Calculation of degree of spin polarisation near the Fermi level and net spin moment per atom for crystals that contain selenium

Below, 9 crystals that contain selenium are listed together with their degree of spin polarisation near the Fermi level and net spin moment per atom, which were obtained from r2SCAN+rVV10 calculations in VASP. Relaxation of the crystal structures was carried out earlier with rev-vdW-DF2. Unlike the other columns, the mean atomic mass follows directly from the formula.

| crystal | degree of spin polarisation (%) | net moment per atom (μB) | mean atomic mass (u) |
|---|---|---|---|
| VReSe4 (P-6m2) | 13.67 | 0.259 | 92 |
| VReTe2Se2 (P-6m2) | 15.36 | 0.265 | 108 |
| ReSnSe4 (P2/m) | 17.29 | 0.228 | 103 |
| MoSn2Se6 (C2/m) | 31.30 | 0.157 | 90 |
| Fe2TeSe (P4mm) | 34.76 | 1.214 | 80 |
| FeSe (NiAs type) | 42.65 | 1.337 | 67 |
| Fe2SeSO (P-6m2) | 44.65 | 1.308 | 48 |
| FeSe (rock salt) | 72.75 | 1.822 | 67 |
| ReMoSe4 (P-6m2) | 77.95 | 0.163 | 100 |

Where the net spin moment per atom is larger, the mean atomic mass is mostly lower. This tendency is not followed by VReTe2Se2 and MoSn2Se6. Although VReTe2Se2 has the larger net spin moment per atom (0.265 μB, compared with 0.157 μB for MoSn2Se6), its mean atomic mass of 108 u is higher than the 90 u of MoSn2Se6. Of all entries, FeSe (rock salt) has the largest net spin moment per atom, at 1.822 μB, while MoSn2Se6 has the smallest, at 0.157 μB.